# Change in volume per atom and substitution energy of niobium-doped crystals that contain oxygen: calculated values

For 8 niobium-doped crystals that contain oxygen, the change in volume per atom and substitution energy were calculated with UPET at the PET-OMat-S level. The results are given in the table.

| crystal | crystal structure | defect | change in volume (%) | substitution energy (eV) |
|---|---|---|---|---|
| GeO2 | Pbcn | Nb-doped, cell of 24 atoms | 4.47 | -1.928 |
| TiO2 | I4_1/amd | Nb-doped, cell of 30 atoms | 1.81 | 1.575 |
| HfTiO4 | I-4m2 | Nb-doped, −1.6% biaxial strain in the (001) plane, cell of 30 atoms | 1.39 | 1.713 |
| La2Ti2O7 | Fd-3m | Nb-doped, cell of 44 atoms | 0.90 | 1.015 |
| HfO2 | P2_1/c | Nb-doped, cell of 24 atoms | -0.21 | 3.759 |
| Ba2ZrHfO6 | P4/mmm | Nb-doped, cell of 40 atoms | -0.48 | 2.905 |
| ZrHf3O8 | Amm2 | Nb-doped, cell of 24 atoms | -0.79 | 3.869 |
| Zr3HfO8 | I-42m | Nb-doped, cell of 24 atoms | -1.05 | 3.471 |

Crystals with a larger change in volume per atom tend to have a lower substitution energy. Not every pair fits. For Nb-doped TiO2 the change in volume per atom is 1.81 % and the substitution energy is 1.575 eV. For Nb-doped La2Ti2O7 they are 0.90 % and 1.015 eV. The substitution energy of Nb-doped TiO2 is higher, although its change in volume per atom is larger. A mean change in volume per atom of -0.23 % is obtained for the 5 crystals that contain hafnium, compared with 2.39 % for the rest. All defects are neutral. Their energies are given for atoms exchanged with the pure elements.